I used the unnamed code with PBEsol to calculate the Young's modulus, band gap and transverse speed of sound of 16 crystals that contain magnesium. The table collects the results.

```
crystal	structure	Young's modulus (GPa)	band gap (eV)	transverse speed of sound (km/s)
MgAg2	cubic Laves	80.0	0.00	2.055
Mg4TeSe2S	P3m1	37.6	1.54	2.075
MgTe	NiAs type	60.5	0.84	2.181
Mg4CdSe2S3	R3m	45.0	2.06	2.285
Mg2Zn3CdO6	R3	100.8	1.20	2.705
MgBi2O6	Pmn2_1	140.6	0.29	2.756
MgZnO2	Cmmm	92.2	1.95	2.865
MgAl	R-3m	63.8	0.00	3.309
Mg2Zr3TiO10	Cm	161.2	3.39	3.772
Mg2Ni3B	R-3m	211.7	0.00	3.824
MgF2	Pbcn	123.7	7.09	3.893
MgTiO3	C2/m	177.8	2.83	4.205
MgZnAl2Ga2O8	Imm2	231.2	3.51	4.267
Mg2TaN3	C2/m	343.9	1.11	4.431
Mg2NbO3	P-3m1	325.9	0.00	4.939
MgZrAl2O6	P4/mmm	306.0	1.95	5.120
```

The transverse speed of sound and the band gap do not appear to be related in any clear way here. The band gap of Mg2Ni3B is 0.00 eV and that of MgF2 is 7.09 eV, although the transverse speed of sound of the two hardly differs (3.824 km/s and 3.893 km/s).